**Minimum optical phonon frequency, maximum zone-centre phonon frequency without LO shift and formation energy of crystals of space group C2/m that contain sulfur**

For 6 crystals of space group C2/m that contain sulfur we compute the minimum optical phonon frequency, maximum zone-centre phonon frequency without LO shift and formation energy with PBE, using GPAW 26.7.0, and collect the results in the table below. The column of mean atomic masses follows from the formulas and owes nothing to the calculations.

| crystal | min. optical phonon at Γ (cm⁻¹) | max. phonon at Γ, no LO shift (cm⁻¹) | mean atomic mass (u) | formation energy (eV/atom) |
|---|---|---|---|---|
| Li2ScBiS4 | 73 | 306.0 | 50 | −1.25 |
| Ca4CSI2 | 60 | 418.9 | 57 | −1.19 |
| KPS3 | 49 | 640.2 | 33 | −0.68 |
| TlBiSeS | 34 | 216.6 | 131 | −0.43 |
| AlGaS3 | −53 | 397.8 | 39 | −0.83 |
| As2Te2S | −118 | 254.8 | 87 | −0.01 |

Among these crystals, Li2ScBiS4 has the highest minimum optical phonon frequency, 73 cm⁻¹, and As2Te2S the lowest, −118 cm⁻¹. The formation energy and the minimum optical phonon frequency largely run against each other: where the formation energy is higher, the minimum optical phonon frequency is usually lower. Compare KPS3 with AlGaS3. The formation energy of KPS3 is higher (−0.68 eV/atom against −0.83 eV/atom), while its minimum optical phonon frequency is higher (49 cm⁻¹ against −53 cm⁻¹). In the table, a negative frequency denotes an imaginary one, and an imaginary frequency indicates that the structure is not stable in this form. Not every crystal in this set is known to be makeable, since calculations of this kind do not decide the question. Some exist only on paper.